# Summary of surface energy and band gap in films with (100) faces that contain fluorine

Below are 14 films with (100) faces that contain fluorine with their surface energy and band gap, all computed at the PBEsol level using VASP.

```
crystal         crystal structure    film  surface energy (J/m²)  band gap (eV)
NaBF4(100)                   Cmcm   3.4 Å                   0.13          7.622
MgCdF4(100)                  Cmmm   3.5 Å                   0.78          2.956
CsScF4(100)                 I-4m2   4.1 Å                   0.08          6.106
BaCdSbF(100)               P4/nmm   6.8 Å                   0.58          0.385
InCuF4(100)                  C2/m   3.4 Å                   0.84          0.000
ZnCdF4(100)                  Cmmm  13.9 Å                   0.52          2.472
Rb2AgPdF6(100)             I4/mmm   6.1 Å                   0.36          0.000
MgF2(100)                  rutile   6.9 Å                   0.77          6.446
Cd2HgF6(100)                 Immm   7.7 Å                   0.51          2.061
Cs4PF(100)                 Pmn2_1   5.7 Å                   0.13          0.000
Cs2NF(100)                   Imm2   3.7 Å                   0.05          0.000
Cs2IF(100)                 P4/mbm  13.1 Å                   0.14          2.695
BaCdPF(100)                P4/nmm   6.4 Å                   0.75          0.737
AlFeF5(100)                  Immm   5.4 Å                   0.76          0.000
```

The highest surface energy in the table belongs to InCuF4(100) (0.84 J/m²), the lowest to Cs2NF(100) (0.05 J/m²). For these crystals, knowing the band gap says little about the surface energy. For the 4 crystals that contain caesium, the mean surface energy is 0.10 J/m², compared with 0.60 J/m² for all other entries.